## Results for crystals of space group I-4 that contain oxygen: band gaps

Here we summarize PBE calculations in GPAW of the band gaps for 10 crystals of space group I-4 that contain oxygen. All calculations start from structures relaxed with PBEsol. Unlike the other columns, the mean atomic mass is taken from the formula rather than calculated.

\begin{tabular}{lrr}
\hline
crystal & mean atomic mass (u) & band gap (eV) \\
\hline
SrCaHfRuO6 & 50 & 0.000 \\
Cr2AgBiO8 & 46 & 1.314 \\
HfTiGe2O8 & 42 & 2.700 \\
LaYScAlO6 & 40 & 3.591 \\
MgCu4O5 & 36 & 0.000 \\
Zr2SiGeO8 & 34 & 3.977 \\
GaNO4 & 25 & 4.313 \\
VBO4 & 21 & 2.892 \\
BeSO4 & 18 & 7.114 \\
AlNO4 & 17 & 5.963 \\
\hline
\end{tabular}

As a rule, the mean atomic mass is lower where the band gap is larger, with some exceptions. The trend does not hold for HfTiGe2O8 and MgCu4O5. With 2.700 eV against 0.000 eV, HfTiGe2O8 has the larger band gap, and still its mean atomic mass, at 42 u, is higher than that of MgCu4O5, at 36 u.